# Maximum atomic spin moment and density of states near the Fermi level across films that contain aluminium

The table lists 17 films that contain aluminium with their maximum atomic spin moment and density of states near the Fermi level. I calculated all values with r2SCAN in VASP. The geometries come from an earlier relaxation with PBE.

```
crystal            crystal structure                     film  max. spin moment of an atom (μB)  DOS within 0.2 eV of the Fermi level (states/eV per atom)
Na2Mn3Al5Ge5(100)                  –  10 Å, Na at the surface                             3.053                                                      0.414
Mn3Al5Fe2Ge5(100)                  –  10 Å, Fe at the surface                             2.881                                                      0.415
AlFe3(110)                     Fm-3m                    8.1 Å                             2.835                                                      0.779
Al2Fe3Ru3(110)                     –   8 Å, Ru at the surface                             2.756                                                      0.803
Li3Al2Fe3(110)                     –   8 Å, Li at the surface                             2.680                                                      0.449
AlFe(110)                  CsCl type                    6.1 Å                             2.596                                                      0.799
AlCo3Ni2Ir2(100)                   –  10 Å, Al at the surface                             2.013                                                      0.925
AlCoAg(11-20)                   P3m1                    4.2 Å                             1.978                                                      0.604
AlCoCu(110)             half-Heusler                    5.9 Å                             1.832                                                      0.521
AlFe2W(110)                  Heusler                    6.2 Å                             1.783                                                      0.956
Al2CoCuRu2(100)                 Cmmm                    4.1 Å                             1.781                                                      0.735
Al3Co5Cu5Sn2(100)                  –   7 Å, Sn at the surface                             1.776                                                      0.593
Al2Co3Ge(100)                      –   8 Å, Ge at the surface                             1.768                                                      0.570
VAl3(100)                     I4/mmm                    5.7 Å                             1.760                                                      0.545
Al2CoPtRu2(110)                 P4mm                    4.1 Å                             1.574                                                      0.773
Al2CoPt(110)                  P4/mmm                    8.5 Å                             1.153                                                      0.342
Al2CoRh(110)                  P4/mmm                    8.3 Å                             1.142                                                      0.329
```

In this table, the maximum atomic spin moment and the density of states near the Fermi level show no clear relation.